Defect formation energy and density of states near the Fermi level across a set of point defects in crystals that contain titanium

The table below gives the defect formation energy and density of states near the Fermi level of 8 point defects in crystals that contain titanium, calculated with PBE in VASP 6.6.1.

| crystal | crystal structure | defect | defect formation energy (eV) | DOS within 0.4 eV of the Fermi level (states/eV per atom) |
|---|---|---|---|---|
| TiTaC2 | P4/mmm | C vacancy (next to 4 Ta and 2 Ti), cell of 31 atoms | 0.66 | 0.29 |
| Ti3NbB4 | Pm | B vacancy (site 1 of 4), −2.4% biaxial strain in the (010) plane, cell of 31 atoms | 2.99 | 0.52 |
| Ti2SiGe | P2/m | Ti vacancy, cell of 23 atoms | 1.82 | 0.70 |
| Ti3NbSi4 | Pmmm | Ti-on-Si antisite (site 1 of 2), cell of 32 atoms | 0.49 | 0.69 |
| Ti5CN4 | R-3m | N vacancy (site 1 of 2), cell of 39 atoms | 2.55 | 0.40 |
| TiAl4Cu | I-4m2 | Ti vacancy, cell of 23 atoms | 1.55 | 0.41 |
| TiBeB | P-6m2 | Be vacancy, cell of 23 atoms | 2.48 | 0.51 |
| Ti2CoIr | P4/mmm | Co vacancy, cell of 31 atoms | 1.31 | 0.87 |

For this set of crystals, density of states near the Fermi level and defect formation energy appear to be unrelated. Take the Ti vacancy in Ti2SiGe and the Ti-on-Si antisite in Ti3NbSi4. Their densities of states near the Fermi level are close, 0.70 states/eV per atom and 0.69 states/eV per atom, while their defect formation energies are clearly apart, 1.82 eV and 0.49 eV. All defects here are neutral. Their energies refer to atoms exchanged with the pure elements.